Results for crystals of space group Pmn2_1: mean nearest-neighbour distance, density and minimum optical phonon frequency

Below are 13 crystals of space group Pmn2_1 with their mean nearest-neighbour distance, density and minimum optical phonon frequency, each calculated with PET-OMAD-S using UPET.

| crystal | mean nearest-neighbour distance (Å) | density (g/cm³) | min. optical phonon at Γ (cm⁻¹) |
|---|---|---|---|
| AlHO2 | 1.3605 | 3.55 | 275.70 |
| GaHO2 | 1.3803 | 5.43 | 148.07 |
| ScTaB2 | 2.1225 | 8.71 | 145.04 |
| InHO2 | 1.4320 | 6.18 | 101.20 |
| Ru2TeC | 2.1415 | 9.36 | 67.82 |
| CdSO4 | 1.6128 | 4.68 | 64.17 |
| AuRhGe2 | 2.4815 | 11.37 | 57.60 |
| HfPtGe2 | 2.6090 | 12.29 | 54.69 |
| BaSrCa2Sn2 | 3.2941 | 4.28 | 53.22 |
| WBiP | 2.5305 | 11.46 | 47.30 |
| NbBiTe4 | 2.8241 | 7.43 | 21.10 |
| InPt2P | 2.4596 | 13.24 | 19.48 |
| VSbTe4 | 2.7767 | 7.03 | 18.51 |

A higher minimum optical phonon frequency generally goes along with a smaller mean nearest-neighbour distance in this table, although the trend is not strict. Compared with InPt2P, HfPtGe2 has a higher minimum optical phonon frequency (54.69 cm⁻¹ against 19.48 cm⁻¹) and still a mean nearest-neighbour distance that is larger (2.6090 Å against 2.4596 Å).

The minimum optical phonon frequency ranges from 18.51 cm⁻¹ for VSbTe4 to 275.70 cm⁻¹ for AlHO2. In the series AlHO2 275.70 cm⁻¹, GaHO2 148.07 cm⁻¹, InHO2 101.20 cm⁻¹, one element moves down its group of the periodic table, and the minimum optical phonon frequency falls at each step. A mean minimum optical phonon frequency of 174.99 cm⁻¹ holds for the 3 crystals that contain hydrogen, against 54.89 cm⁻¹ for the rest.